# Calculated work function and mean nearest-neighbour distance of films that contain titanium

The table lists the work function and mean nearest-neighbour distance of 10 films that contain titanium, as calculated with PBEsol in Quantum ESPRESSO 7.5.

| crystal | crystal structure | film | work function (eV) | mean nearest-neighbour distance (Å) |
|---|---|---|---|---|
| TiNi4W(100) | C2/m | 11.6 Å | 4.982 | 2.50 |
| Hf2TiN3(001) | Immm | 14.0 Å | 3.623 | 2.15 |
| Hf2TiMoC4(010) | C2/m | 6.3 Å | 3.761 | 2.06 |
| Ti2CO(11-20) | R-3m | 4.5 Å | 3.449 | 2.07 |
| Ti3S2O4(110) | – | 8 Å, S at the surface | 5.014 | 1.95 |
| TiCoSi(010) | Pnma | 7.3 Å | 4.588 | 2.31 |
| TiB(001) | Pnma | 4.5 Å | 3.904 | 1.96 |
| Ti2NCl(10-10) | P-3m1 | 7.9 Å | 4.638 | 2.13 |
| TiMo2(010) | P2_1/m | 11.0 Å | 4.556 | 2.62 |
| TiGaSb(100) | Fdd2 | 5.3 Å | 4.456 | 2.60 |

The work function cannot be told from the mean nearest-neighbour distance here, since no clear relation between the two is found. For Hf2TiN3(001) and Ti2NCl(10-10), almost equal values of mean nearest-neighbour distance are found, 2.15 Å and 2.13 Å, while the work function differs clearly: 3.623 eV against 4.638 eV. Of all crystals in the table, Ti3S2O4(110) has the smallest mean nearest-neighbour distance (1.95 Å) and TiMo2(010) the largest (2.62 Å).